Point defects in crystals that contain oxygen: distance to the site's neighbours, change in volume per atom and maximum gap near the Fermi level

Table contents: distance to the site's neighbours, change in volume per atom and maximum gap near the Fermi level of 11 point defects in crystals that contain oxygen, from PBE calculations performed with the unnamed code.

| crystal | crystal structure | defect | mean distance to neighbours (Å) | change in volume (%) | max. gap near the Fermi level (eV) |
|---|---|---|---|---|---|
| LaYAl2O6 | Imm2 | Si-doped, cell of 40 atoms | 1.823 | −0.9 | 4.119 |
| Mg2SiSnO6 | R3 | Ti-doped, cell of 40 atoms | 1.993 | −1.3 | 3.566 |
| RbScO2 | P6_3/mmc | 12.5% Ca, −4.5% biaxial strain in the (0001) plane | 2.257 | 0.7 | 3.316 |
| SrSnB2O6 | R-3 | Bi-doped, cell of 40 atoms | 2.258 | 2.7 | 2.580 |
| TaAlN2O | Cc | W-doped, cell of 30 atoms | 1.899 | −0.2 | 2.235 |
| MgO | wurtzite | 4.17% N | 2.068 | 0.5 | 2.038 |
| SrCeO3 | P3m1 | K-doped, cell of 30 atoms | 2.825 | 2.9 | 1.873 |
| Ca4P2O | I4/mmm | Cl-doped, cell of 35 atoms | 2.537 | 4.8 | 1.441 |
| ZnSnO3 | C2/m | Ga-doped, cell of 30 atoms | 1.904 | 1.6 | 1.438 |
| K2TaNbO6 | P4/mmm | W-doped, cell of 40 atoms | 1.957 | −0.6 | 1.411 |
| SiGeSn2O8 | Cmm2 | In-doped, cell of 48 atoms | 2.130 | 0.6 | 1.257 |

The change in volume per atom of Cl-doped Ca4P2O, 4.8 %, is the maximum of the set. The minimum, −1.3 %, belongs to Ti-doped Mg2SiSnO6. A larger distance to the site's neighbours is mostly accompanied by a larger change in volume per atom. Ti-doped Mg2SiSnO6 deviates from this trend: its distance to the site's neighbours (1.993 Å) exceeds that of W-doped TaAlN2O (1.899 Å), yet its change in volume per atom (−1.3 %) is smaller than that of W-doped TaAlN2O (−0.2 %).